**Volume per atom and density of crystals of space group P4/mmm**

I calculated the volume per atom and density of 10 crystals of space group P4/mmm with PET-MAD-S 1.6 in UPET, and the table below lists the results.

| crystal | volume per atom (Å³) | density (g/cm³) |
|---|---|---|
| Rb5PBr2 | 59.633 | 2.2 |
| CdPb3Te2S2 | 29.504 | 7.4 |
| Sn2Pb2SeS3 | 26.517 | 6.5 |
| ScP2S4Cl | 23.136 | 2.4 |
| TiPbSeO2 | 16.358 | 7.4 |
| AlPd6Bi | 15.918 | 11.4 |
| NbZn | 15.848 | 8.3 |
| BaZr2SnO6 | 14.559 | 6.1 |
| Cr2MoO9 | 12.291 | 3.9 |
| NiSi | 10.941 | 6.6 |

- There is no clear tendency linking the volume per atom to the density among these crystals.
- I compute density as mean atomic mass over volume per atom, taking u and Å³ and multiplying by 1.6605 to get g/cm³.
- The volume per atom ranges from 10.941 Å³ for NiSi to 59.633 Å³ for Rb5PBr2.